**Computed values of effective hole mass and density for crystals that contain zirconium**

Calculations with PBE in Quantum ESPRESSO were carried out for 8 crystals that contain zirconium, and the resulting effective hole mass and density are tabulated below.

| crystal | hole mass (mₑ) | density (g/cm³) |
|---|---|---|
| Li2ZrAlBO6 (R3m) | 1.850 | 2.7 |
| SrZrO3 (I4/mcm) | 2.344 | 5.3 |
| Y2ZrCdO6 (P2_1/c) | 1.327 | 5.6 |
| Ba2ZrSnO6 (P4/mmm) | 1.382 | 6.5 |
| PbZrO3 (Amm2) | 0.624 | 7.7 |
| ZrTiPb2O6 (Imm2) | 0.548 | 7.8 |
| ZrCoSb (half-Heusler) | 1.255 | 8.0 |
| ZrCoBi (half-Heusler) | 1.210 | 9.9 |

Crystals with a higher density are generally found to have a smaller effective hole mass, although the trend is not followed in every case. If ZrCoSb is compared with PbZrO3, the tendency is seen to be reversed. The density of ZrCoSb (8.0 g/cm³) is higher than that of PbZrO3 (7.7 g/cm³), whereas its effective hole mass (1.255 mₑ) is larger than that of PbZrO3 (0.624 mₑ). The highest density in the table is found for ZrCoBi, at 9.9 g/cm³, and the lowest density for Li2ZrAlBO6, at 2.7 g/cm³. Since PBE usually gives slightly larger volumes than measured, the calculated densities are slightly too low.